This table gives the volume per atom and density of 17 crystals that contain chlorine. The figures were calculated, using CHGNet 0.3.0 within the chgnet package. The column of mean atomic masses needs no calculation, since it comes straight from the formula.

| crystal | structure | mean atomic mass (u) | volume per atom (Å³) | density (g/cm³) |
|---|---|---|---|---|
| Rb2PtCl6 | Fm-3m | 64.3 | 29.2 | 3.66 |
| Cs2LiLaCl6 | P4/mmm | 62.4 | 32.8 | 3.16 |
| NaLiICl | R3m | 48.1 | 25.2 | 3.17 |
| CaCl2 | fluorite | 37.0 | 25.7 | 2.39 |
| PbClF | P4/nmm | 87.2 | 21.0 | 6.91 |
| AgCl | rock salt | 71.7 | 22.1 | 5.39 |
| RbFeCl3 | P6_3/mmc | 49.5 | 25.6 | 3.21 |
| Bi3SbPClO4 | Cm | 87.9 | 19.9 | 7.35 |
| CuCl | zinc blende | 49.5 | 19.7 | 4.18 |
| Cd4P6ICl | C2 | 66.5 | 24.3 | 4.55 |
| CaBrCl | half-Heusler | 51.8 | 28.1 | 3.06 |
| LiCl | rock salt | 21.2 | 17.0 | 2.07 |
| CsPbCl3 | cubic perovskite | 89.3 | 37.9 | 3.91 |
| LiAg3Cl4 | P-43m | 59.0 | 26.1 | 3.76 |
| Cs2AgBiCl6 | Fm-3m | 79.5 | 32.8 | 4.03 |
| Na2MnCl4 | Pbam | 34.7 | 23.2 | 2.49 |
| NaCl | rock salt | 29.2 | 23.1 | 2.10 |

As a general trend, a crystal with a higher mean atomic mass tends to have a higher density too. Compare Rb2PtCl6 with CuCl. The mean atomic mass is 64.3 u for Rb2PtCl6 and 49.5 u for CuCl, so Rb2PtCl6 has the higher mean atomic mass, but its density is lower: 3.66 g/cm³ against 4.18 g/cm³.

Density is mean atomic mass divided by volume per atom. For Rb2PtCl6 the volume per atom is 29.2 Å³, larger than the 19.7 Å³ of CuCl, and this is why Rb2PtCl6 ends up less dense even with the heavier atoms. The highest density in the table belongs to Bi3SbPClO4, at 7.35 g/cm³, and the lowest to LiCl, at 2.07 g/cm³. Averaged over the 3 crystals that contain sodium, the density is 2.59 g/cm³. For the remaining crystals it is 4.12 g/cm³. The crystals Bi3SbPClO4 and CsPbCl3 have nearly the same mean atomic mass (87.9 u and 89.3 u) but clearly different densities (7.35 g/cm³ and 3.91 g/cm³).